**Values of density, band gap and volume per atom in crystals that contain scandium**

Calculations with r2SCAN, run in VASP, provide the density, band gap and volume per atom of the 13 crystals that contain scandium below. The formula gives the mean atomic mass directly. It is not an outcome of the calculations.

| crystal | structure | density (g/cm³) | mean atomic mass (u) | band gap (eV) | volume per atom (Å³) |
|---|---|---|---|---|---|
| ScCu2 | I4/mmm | 6.391 | 57.3 | 0.0 | 14.9 |
| Y2ScInN4 | I4/mmm | 6.067 | 49.2 | 1.0 | 13.5 |
| NaScSn2O6 | P4/mmm | 5.295 | 40.1 | 2.3 | 12.6 |
| ScAlIn2N4 | P3m1 | 5.291 | 44.7 | 1.3 | 14.0 |
| Sc2TlP3 | P-6m2 | 5.197 | 64.5 | 0.0 | 20.6 |
| La2Sc2N3F3 | Pm | 5.097 | 46.7 | 1.8 | 15.2 |
| ScGa3C3 | P-6m2 | 4.921 | 41.5 | 0.0 | 14.0 |
| ScNbO4 | P2/c | 4.781 | 33.6 | 4.0 | 11.7 |
| LaSc6AlN8 | C2/m | 4.710 | 34.2 | 0.0 | 12.1 |
| YSc2AlO6 | P-6m2 | 4.066 | 30.2 | 4.0 | 12.3 |
| Mg2ScNbO6 | P4/mmm | 3.746 | 28.2 | 1.7 | 12.5 |
| Sc3BN4 | P3m1 | 3.315 | 25.2 | 2.0 | 12.6 |
| Sc3GaSi | Pm-3m | 3.171 | 46.5 | 0.0 | 24.4 |

A larger volume per atom generally goes along with a higher mean atomic mass in this table, although the trend is not strict. Against the trend, the mean atomic mass of Sc3BN4 is lower than that of LaSc6AlN8, 25.2 u against 34.2 u, although its volume per atom is larger, 12.6 Å³ against 12.1 Å³. Sc3GaSi and ScCu2 also break the tendency. The volume per atom of Sc3GaSi is larger (24.4 Å³ against 14.9 Å³), but its mean atomic mass is lower, at 46.5 u against 57.3 u.